Table of crystals of space group Pmm2 with their minimum direct gaps

For 6 crystals of space group Pmm2, the table gives the minimum direct gaps that PW91 calculations in SIESTA yield. The crystal structures come from an earlier relaxation with PBE. The calculations do not produce the mean atomic mass. It follows from the formula.

| crystal | mean atomic mass (u) | minimum direct gap (eV) |
|---|---|---|
| Li2AgAuPd2O4 | 59.56 | 0.66 |
| Sc5In3N8 | 42.58 | 0.96 |
| CsLuTeSe | 128.61 | 1.56 |
| KLuTeSe | 105.16 | 1.84 |
| Zr3HfO8 | 48.35 | 4.23 |
| RbLuTeSe | 116.75 | 1.68 |

The smallest minimum direct gap belongs to Li2AgAuPd2O4 (0.66 eV), the largest minimum direct gap to Zr3HfO8 (4.23 eV). In this table, the mean atomic mass and the minimum direct gap show no clear relation. When one element moves down its group and the rest stays the same, the minimum direct gap decreases each time: KLuTeSe 1.84 eV, RbLuTeSe 1.68 eV, CsLuTeSe 1.56 eV.